**Table of band gap, volume per atom and density for crystals of space group Pm that contain selenium**

The table lists the band gap, volume per atom and density of 8 crystals of space group Pm that contain selenium, calculated with PBEsol in VASP. With PBEsol, band gaps typically come out smaller than in measurements.

```
crystal       band gap (eV)  volume per atom (Å³)  density (g/cm³)
Zn4Se3S               1.377                 21.60              5.1
TaNbSe3               0.000                 19.46              8.7
ZnHg3Te2Se2           0.000                 30.03              7.5
ZnHgSe2O8             1.328                 13.07              5.8
Ge3SnSe4              0.000                 23.10              5.9
MgSnSe2               0.925                 27.51              4.5
InSn4Sb3Se10          0.000                 27.15              5.9
Cd5TeSe3S             0.188                 28.64              5.6
```

Density and band gap mostly run opposite: a higher density usually comes with a smaller band gap. Not all crystals follow this. Zn4Se3S has a higher density than MgSnSe2 (5.1 g/cm³ against 4.5 g/cm³) but a larger band gap (1.377 eV against 0.925 eV).

With 5.8 g/cm³ and 5.9 g/cm³, ZnHgSe2O8 and InSn4Sb3Se10 are close in density, while their band gap is clearly apart (1.328 eV and 0.000 eV). Averaged over the 3 crystals that contain zinc, the band gap is 0.902 eV. For the others it is 0.223 eV.